The following table holds calculated values of the band gaps for 12 crystals with the cubic perovskite structure. The calculations were done with r2SCAN+SOC in the unnamed code. The mean atomic mass is not a result of the calculations but follows directly from the formula.

| crystal | mean atomic mass (u) | band gap (eV) |
|---|---|---|
| CsSnI3 | 126.46 | 0.06 |
| CsPbCl3 | 89.29 | 1.01 |
| CsPbI3 | 144.16 | 0.33 |
| CsCaF3 | 46.00 | 8.01 |
| LaAlO3 | 42.78 | 3.97 |
| SrHfO3 | 62.82 | 4.29 |
| KTaO3 | 53.61 | 2.55 |
| CsHgCl3 | 87.97 | 0.00 |
| TlCdF3 | 74.76 | 4.10 |
| BaZrO3 | 55.31 | 3.70 |
| BaSnO3 | 60.81 | 1.71 |
| CsCdF3 | 60.46 | 4.14 |

The largest band gap in the table is found for CsCaF3 (8.01 eV), and the smallest for CsHgCl3 (0.00 eV). The band gap and the mean atomic mass broadly run in opposite directions: the crystals with a larger band gap mostly have a lower mean atomic mass.

This does not hold for SrHfO3 and KTaO3. The band gap of SrHfO3 is larger (4.29 eV against 2.55 eV), but its mean atomic mass is higher, at 62.82 u against 53.61 u. The tendency is also broken by CsPbI3 and CsHgCl3. Although a larger band gap is found for CsPbI3 (0.33 eV, compared with 0.00 eV for CsHgCl3), its mean atomic mass, 144.16 u, is higher than the 87.97 u of CsHgCl3. For the 3 crystals that contain fluorine, the mean band gap is 5.42 eV. For the remaining ones, it is 1.96 eV.